Computed elastic constant C13 and Young's modulus of selected crystals that contain magnesium

Listed here are 10 crystals that contain magnesium with their elastic constant C13 and Young's modulus. The values were calculated with MACE-MPA-0+D3(BJ), using MACE. Unlike the other columns, the mean atomic mass comes from the formula rather than from the calculations.

| crystal | C13 (GPa) | mean atomic mass (u) | Young's modulus (GPa) |
|---|---|---|---|
| Mg3H4O5 (P-3m1) | 14.14 | 13 | 113.6 |
| CaMgPI (R3m) | 26.11 | 56 | 57.0 |
| Mg2Cd4Te3Se3 (P3m1) | 28.82 | 93 | 33.0 |
| MgZnSe2 (R3m) | 35.56 | 62 | 54.9 |
| MgSe (wurtzite) | 36.20 | 52 | 44.2 |
| Mg2Cd4SeS5 (P3m1) | 40.40 | 61 | 36.8 |
| MgZnCdS3 (P3m1) | 43.63 | 50 | 51.2 |
| MgBeHg2S4 (P3m1) | 50.61 | 70 | 41.2 |
| Mg3Zn4CdO8 (P3m1) | 94.99 | 36 | 98.6 |
| MgScGaO4 (R3m) | 109.68 | 29 | 170.9 |

The values give no sign of a systematic link between the elastic constant C13 and the mean atomic mass. Of the crystals listed, MgScGaO4 has the highest elastic constant C13, at 109.68 GPa, and Mg3H4O5 the lowest, at 14.14 GPa. The 3 crystals that contain oxygen have a mean elastic constant C13 of 72.94 GPa, against 37.33 GPa for the others. These calculations say nothing about whether each crystal can be prepared, and some of them exist only on paper.